The values in the following table, the band gaps of 10 crystals that contain magnesium, were obtained from PBE calculations in Elk. All structures had been relaxed with PBEsol before the properties were calculated with a different method. The column with the mean atomic mass comes from the formula of each crystal, not from the calculations.

| crystal | structure | band gap (eV) | mean atomic mass (u) |
|---|---|---|---|
| MgO | P4_2/mnm | 3.5 | 20.15 |
| MgZn2O3 | P-3m1 | 2.0 | 33.84 |
| MgSe | rock salt | 1.8 | 51.64 |
| MgZnSeS | P3m1 | 1.8 | 50.18 |
| Mg2TeS | P3m1 | 1.6 | 52.07 |
| Mg3As2 | P-3m1 | 1.0 | 44.55 |
| MgAu | CsCl type | 0.0 | 110.64 |
| MgHgTeSe | P4/mmm | 0.0 | 107.87 |
| Mg2CdAu | Heusler | 0.0 | 89.50 |
| YMgScOs | F-43m | 0.0 | 87.10 |

On the whole, the band gap is smaller where the mean atomic mass is higher, although the rule is not strict. MgSe and Mg3As2 provide a counterexample. The mean atomic mass of MgSe is higher (51.64 u against 44.55 u), but the band gap of MgSe is larger (1.8 eV against 1.0 eV).